Crystals of space group P-43m: Young's modulus and entropy at 298 K

Calculated values, PET-OMAD-S in UPET: Young's modulus and entropy at 298 K for 14 crystals of space group P-43m, one row per crystal.

| crystal | Young's modulus (GPa) | entropy at 298 K (J/(K·mol of atoms)) |
|---|---|---|
| Al3BP4 | 130.8 | 19.4 |
| Si4Ge3C | 126.9 | 23.2 |
| Cu4I3Br | 41.7 | 44.5 |
| In4BiP3 | 60.9 | 37.2 |
| Al4As3P | 95.1 | 26.5 |
| AlIn3P4 | 82.9 | 29.8 |
| Ta3NbRu4Sb4 | 160.3 | 33.5 |
| In4SbP3 | 71.4 | 35.3 |
| Ga4SbN3 | 149.3 | 24.7 |
| In4SbN3 | 83.7 | 29.9 |
| In4SbAs3 | 63.9 | 40.6 |
| Mg4AgAu3Sb4 | 55.5 | 40.4 |
| GaIn3P4 | 83.2 | 31.2 |
| K5Na3S4 | 23.1 | 38.1 |

As a rough rule, a higher entropy at 298 K comes with a lower Young's modulus in these crystals. One exception is Ta3NbRu4Sb4: its entropy at 298 K is higher than that of Al4As3P (33.5 J/(K·mol of atoms) against 26.5 J/(K·mol of atoms)), yet its Young's modulus is higher (160.3 GPa against 95.1 GPa).